## Crystals of space group Pm: calculated effective electron mass and effective hole mass

Using CP2K, we computed the effective electron mass and effective hole mass of 11 crystals of space group Pm at the PBE level. The results are listed in the table.

\begin{tabular}{lrr}
\hline
crystal & electron mass (mₑ) & hole mass (mₑ) \\
\hline
Ta3NbO10 & 0.660 & 2.1 \\
Ta3SbO10 & 0.622 & 2.1 \\
ZrGe3O8 & 0.570 & 7.1 \\
Si4GePbN8 & 0.527 & 1.5 \\
Sc2BiSbTe4Se2 & 0.403 & 0.3 \\
Sc4Ga3BN8 & 0.339 & 1.2 \\
HfSi2Ge3N8 & 0.339 & 1.4 \\
HfSi2Ge2SnN8 & 0.308 & 1.5 \\
BaSr7Zn4S12 & 0.302 & 0.7 \\
Mg3Zn4CdO8 & 0.218 & 0.8 \\
Zn4TeSeS2 & 0.121 & 0.3 \\
\hline
\end{tabular}

The effective electron mass and the effective hole mass are positively correlated: where the effective electron mass is larger, the effective hole mass is usually larger too. This trend is not without exceptions. Sc2BiSbTe4Se2 has a larger effective electron mass than HfSi2Ge2SnN8 (0.403 mₑ against 0.308 mₑ), yet its effective hole mass is smaller (0.3 mₑ against 1.5 mₑ).